For 8 point defects in crystals that contain aluminium, the maximum gap near the Fermi level and defect formation energy were calculated with r2SCAN, using GPAW. The table collects the results.

| crystal | crystal structure | defect | max. gap near the Fermi level (eV) | defect formation energy (eV) |
|---|---|---|---|---|
| Al12Sb2AsP9 | Cm | P-on-Al antisite (site 8 of 8), cell of 24 atoms | 0.2 | 3.41 |
| Al4GaSb5 | Imm2 | Sb-on-Al antisite (site 1 of 2), cell of 30 atoms | 0.6 | 2.10 |
| AlIn2N3 | P3m1 | In vacancy (site 2 of 2), cell of 23 atoms | 0.6 | 5.81 |
| ScAl2GaSe6 | R3 | Ga-on-Al antisite (site 1 of 2), cell of 40 atoms | 0.9 | 1.04 |
| Al5SbAs3P | Cm | Al vacancy (next to 1 As, 2 P and 1 Sb), cell of 29 atoms | 1.0 | 4.21 |
| AlIn2AsP2 | Imm2 | Al vacancy, cell of 29 atoms | 1.3 | 5.09 |
| ZnAlInSe4 | I-4 | Al-on-In antisite, cell of 35 atoms | 2.2 | -0.77 |
| ScAl3O6 | Cm | O vacancy (next to 2 Al and 1 Sc), cell of 29 atoms | 2.3 | 6.73 |

The largest maximum gap near the Fermi level belongs to the O vacancy in ScAl3O6 (2.3 eV), the smallest maximum gap near the Fermi level to the P-on-Al antisite in Al12Sb2AsP9 (0.2 eV). In this table, the defect formation energy and the maximum gap near the Fermi level show no clear relation. A mean maximum gap near the Fermi level of 0.6 eV holds for the 3 crystals that contain antimony, against 1.5 eV for the rest. Defect energies here are for neutral defects, with atoms exchanged against the pure elements.